Tabulated distance to the site's neighbours, maximum gap near the Fermi level and change in volume per atom for point defects in crystals that contain cadmium

The following table gives the calculated distance to the site's neighbours, maximum gap near the Fermi level and change in volume per atom of 8 point defects in crystals that contain cadmium. The calculations were carried out with LDA in Quantum ESPRESSO.

| crystal | crystal structure | defect | mean distance to neighbours (Å) | max. gap near the Fermi level (eV) | change in volume (%) |
|---|---|---|---|---|---|
| Zn3BeCd4Te8 | Pm | Ga-doped, cell of 32 atoms | 2.725 | 0.33 | 1.0 |
| Zn2CdSe3 | P3m1 | Cl-doped, cell of 24 atoms | 2.611 | 0.70 | 0.9 |
| BeCdSeS | R3m | N-doped, cell of 28 atoms | 1.578 | 1.71 | -3.4 |
| ZnCd4Se5 | I-4m2 | 20% P | 2.494 | 0.34 | -2.9 |
| Cd8Se7S | Pm | 7.14% As | 2.553 | 0.29 | -0.2 |
| Cd6TeSe5 | R3 | Hg-doped, cell of 24 atoms | 2.669 | 0.24 | 0.2 |
| Cd4Se3S | Cm | 16.7% As | 2.551 | 0.28 | -0.4 |
| Li2ZnCdP2 | R3m | Pd-doped, +2% biaxial strain in the (0001) plane, cell of 24 atoms | 2.471 | 0.38 | -0.5 |

The change in volume per atom ranges from -3.4 % for N-doped BeCdSeS to 1.0 % for Ga-doped Zn3BeCd4Te8. The distance to the site's neighbours tends to be larger where the change in volume per atom is larger. The tendency does not hold for Cl-doped Zn2CdSe3 and Hg-doped Cd6TeSe5. Here Cl-doped Zn2CdSe3 has the larger change in volume per atom (0.9 %, against 0.2 % for Hg-doped Cd6TeSe5), but its distance to the site's neighbours, 2.611 Å, is smaller than the 2.669 Å found for Hg-doped Cd6TeSe5.